The data cover 10 films that contain chromium. Their electron affinity, net spin moment per atom and ionisation energy were computed in VASP 6.6.1 at the r2SCAN level.

```
crystal,crystal structure,film,electron affinity (eV),net moment per atom (μB),ionisation energy (eV)
CsCrCl3(100),C2/m,18.6 Å,2.751,0.80,3.57
CsCrS2(11-20),R-3m,7.3 Å,2.534,0.75,3.07
NaCrS2(11-20),R-3m,7.1 Å,4.046,0.75,4.57
CrCuS2(11-20),R3m,6.9 Å,4.984,0.75,5.16
NaCrSe2(11-20),R-3m,7.3 Å,4.228,0.75,4.59
YCrO3(001),Pnma,10.4 Å,3.218,0.60,4.60
KCrS2(11-20),R-3m,5.4 Å,3.214,0.58,3.55
TaCrO4(110),I4_1md,7.0 Å,5.233,0.50,6.90
NbCrO4(100),I-4m2,7.7 Å,4.284,0.50,5.62
CrIn2TeO8(010),Cmmm,6.9 Å,6.687,0.17,6.99
```

The net spin moment per atom and the ionisation energy tend to move in opposite directions. Where the net spin moment per atom is larger, the ionisation energy is mostly lower. CrCuS2(11-20) and KCrS2(11-20) form an exception. The net spin moment per atom of CrCuS2(11-20) is 0.75 μB, against 0.58 μB for KCrS2(11-20). The ionisation energy of CrCuS2(11-20) is 5.16 eV, which is higher than the 3.55 eV of KCrS2(11-20). Likewise, CsCrCl3(100) runs against the tendency when compared with CsCrS2(11-20). Its net spin moment per atom of 0.80 μB is larger than the 0.75 μB of CsCrS2(11-20). Its ionisation energy of 3.57 eV is higher than the 3.07 eV of CsCrS2(11-20). The largest net spin moment per atom in the table belongs to CsCrCl3(100), at 0.80 μB. The smallest belongs to CrIn2TeO8(010), at 0.17 μB. A mean net spin moment per atom of 0.44 μB holds for the 4 crystals that contain oxygen. The remaining crystals give a mean of 0.73 μB.